# Table of formation energy and net spin moment per atom for crystals of space group Fmmm that contain tin

This page collects 6 crystals of space group Fmmm that contain tin together with their formation energy and net spin moment per atom, which we calculated with PBE using VASP. The mean atomic mass is not a result of the calculations but follows directly from the chemical formula.

| crystal | mean atomic mass (u) | formation energy (eV/atom) | net moment per atom (μB) |
|---|---|---|---|
| MnSnBi | 127.54 | 0.117 | 1.02 |
| CrRh3Sn2Pb3 | 135.53 | -0.113 | 0.36 |
| Co3NiAu2Sn2 | 108.36 | 0.076 | 0.18 |
| CoNi3Au2Sn2 | 108.30 | -0.050 | 0.07 |
| ScCoSn | 74.20 | -0.273 | 0.05 |
| V5Ga2Sn | 64.11 | -0.121 | 0.00 |

MnSnBi shows the highest formation energy in this set, 0.117 eV/atom, and ScCoSn the lowest, -0.273 eV/atom. As a rule of thumb for this table, a larger net spin moment per atom goes along with a higher formation energy, though not in every case. CrRh3Sn2Pb3 and Co3NiAu2Sn2 break the pattern: CrRh3Sn2Pb3 has the larger net spin moment per atom of the two (0.36 μB versus 0.18 μB), and still its formation energy (-0.113 eV/atom) is lower than that of Co3NiAu2Sn2 (0.076 eV/atom).